Calculated values (PBEsol, the unnamed code) of the change in volume per atom and distance to the site's neighbours are tabulated for 14 point defects in crystals that contain arsenic.

```
crystal      crystal structure                                               defect  change in volume (%)  mean distance to neighbours (Å)
Al4As3P                   Amm2                                              5.56% C                −2.747                           1.9919
RbCd4As3                  R-3m                                              8.33% C                −2.250                           2.2218
GaAs                      Pa-3                           Be-doped, cell of 64 atoms                −1.175                           2.2954
Ga3In2As5                  R3m                           Si-doped, cell of 30 atoms                −1.272                           2.3917
InAgAsCl                  P3m1                                               25% Zn                −4.546                           2.3984
ZnSnAs2                  I-42d                            P-doped, cell of 32 atoms                −0.703                           2.4578
Ga3In3SbAs5               P3m1                           Ge-doped, cell of 48 atoms                −0.235                           2.4929
FeAsS                   P2_1/c                                               25% Sn                 4.620                           2.5022
Al2AsP                      Cm                                             16.7% Sn                 2.195                           2.5989
AlGa4InAs6                  Cm                           Sn-doped, cell of 36 atoms                 1.437                           2.6046
Al2GaAsP2                I-4m2                                             5.56% Pb                 1.457                           2.6659
Ga3InAs4                 P-43m                           Pb-doped, cell of 32 atoms                 1.628                           2.7167
Mg2AsI                    P3m1  11.1% Te, −0.75% biaxial strain in the (0001) plane                 0.133                           2.7691
Ba7Ga4As9                 Pmmn                           Rb-doped, cell of 40 atoms                −0.463                           3.2919
```

A larger distance to the site's neighbours tends to go with a larger change in volume per atom, though not in every case. Against the tendency, the change in volume per atom of Rb-doped Ba7Ga4As9 is smaller than that of FeAsS with 25% Sn (−0.463 % against 4.620 %), although Rb-doped Ba7Ga4As9 has the larger distance to the site's neighbours (3.2919 Å against 2.5022 Å). The change in volume per atom ranges from −4.546 % for InAgAsCl with 25% Zn to 4.620 % for FeAsS with 25% Sn. A clear difference in the change in volume per atom (−0.235 % against 4.620 %) is found between Ge-doped Ga3In3SbAs5 and FeAsS with 25% Sn, despite almost equal distances to the site's neighbours (2.4929 Å against 2.5022 Å).